**Notes on band gaps of crystals of space group Imm2 that contain arsenic**

For 20 crystals of space group Imm2 that contain arsenic I calculated the band gaps with WC, using GPAW 26.7.0. The results are in the table. The structures were relaxed beforehand with r2SCAN, not with the method used here. Mean atomic mass is taken from the formula and is not an output of the runs.

| crystal | band gap (eV) | mean atomic mass (u) |
|---|---|---|
| Al3SbAs2 | 0.97 | 58.76 |
| In3As2P | 0.00 | 87.55 |
| Al3As2P | 1.31 | 43.63 |
| GaIn2SbAs2 | 0.00 | 95.16 |
| AlIn2AsP2 | 0.93 | 65.58 |
| Al2InAs3 | 0.98 | 65.59 |
| Ga3As2P | 0.83 | 65.00 |
| GaIn2AsP2 | 0.43 | 72.71 |
| Ga2InAs2P | 0.40 | 72.51 |
| Al3AsPN | 0.42 | 33.47 |
| Ga3In2As5 | 0.00 | 81.34 |
| Ga2In3As5 | 0.00 | 85.85 |
| GaIn2As3 | 0.00 | 87.35 |
| GaB2Sb2As | 0.41 | 68.30 |
| In2BAsP2 | 0.29 | 62.89 |
| GaIn2Sb2As | 0.00 | 102.97 |
| TaNbAs2 | 0.00 | 105.92 |
| Al2GaSb2As | 0.49 | 73.69 |
| Ga5Sb3As2 | 0.00 | 86.37 |
| GaIn4As5 | 0.00 | 90.36 |

As a rule in this table, a higher mean atomic mass goes together with a smaller band gap. Al2InAs3 and Al3AsPN go against this. Al2InAs3 has the higher mean atomic mass of the two, 65.59 u compared with 33.47 u, but its band gap, 0.98 eV, is larger than the 0.42 eV of Al3AsPN. Likewise, Al2GaSb2As does not follow the trend when set against In2BAsP2: with 73.69 u its mean atomic mass is higher than the 62.89 u of In2BAsP2, and still its band gap is larger (0.49 eV vs. 0.29 eV). Going down the group in the series Al3As2P 1.31 eV, Ga3As2P 0.83 eV, In3As2P 0.00 eV, the band gap falls at every step.

Band gaps from WC are usually smaller than measured ones.